## Change in volume per atom, distance to the site's neighbours and density of states near the Fermi level of point defects in crystals that contain nitrogen from calculation

Calculations with PBE in VASP 6.6.1 provided the change in volume per atom, distance to the site's neighbours and density of states near the Fermi level of the 13 point defects in crystals that contain nitrogen listed here.

| crystal | crystal structure | defect | change in volume (%) | mean distance to neighbours (Å) | DOS within 0.4 eV of the Fermi level (states/eV per atom) |
|---|---|---|---|---|---|
| ZrHf3N4 | P4/mmm | Ta-doped, cell of 32 atoms | -0.8 | 2.245 | 0.33 |
| AlGa3As2N2 | P3m1 | Mg-doped, cell of 32 atoms | -0.1 | 2.000 | 0.16 |
| TiMoN2 | P-6m2 | 12.5% C, +0.8% biaxial strain in the (0001) plane | 0.2 | 2.173 | 0.38 |
| Zr3Hf2TaN6 | P3m1 | 16.7% Nb | -0.5 | 2.251 | 0.32 |
| HfTiN2 | P4/nmm | 12.5% C | 0.9 | 2.238 | 0.37 |
| Ta3Nb3C2N4 | Pm | 25% O | 0.0 | 2.192 | 0.14 |
| TaNbN2 | Pmc2_1 | 25% Ti | -0.4 | 2.066 | 0.39 |
| Zr2HfN3 | Pmmn | Na-doped, cell of 24 atoms | 0.3 | 2.357 | 0.27 |
| Ta2NbN3 | P-6 | 25% Zr | 1.6 | 2.129 | 0.14 |
| V2CN | P4/mmm | 12.5% B | 0.5 | 2.117 | 0.67 |
| TaWCN | Pmm2 | 25% Nb | 0.0 | 2.250 | 0.11 |
| Zr2CN | R-3m | 25% B | 1.4 | 2.350 | 0.26 |
| Hf5TiN6 | P-3m1 | 16.7% C | 1.2 | 2.218 | 0.30 |

Among these crystals, the distance to the site's neighbours is largest for Na-doped Zr2HfN3, at 2.357 Å, and smallest for Mg-doped AlGa3As2N2, at 2.000 Å. Within this set, knowing the density of states near the Fermi level of a crystal says little about its distance to the site's neighbours. Of the crystals in the table, 4 contain zirconium. Their mean distance to the site's neighbours is 2.301 Å, while the others average 2.154 Å.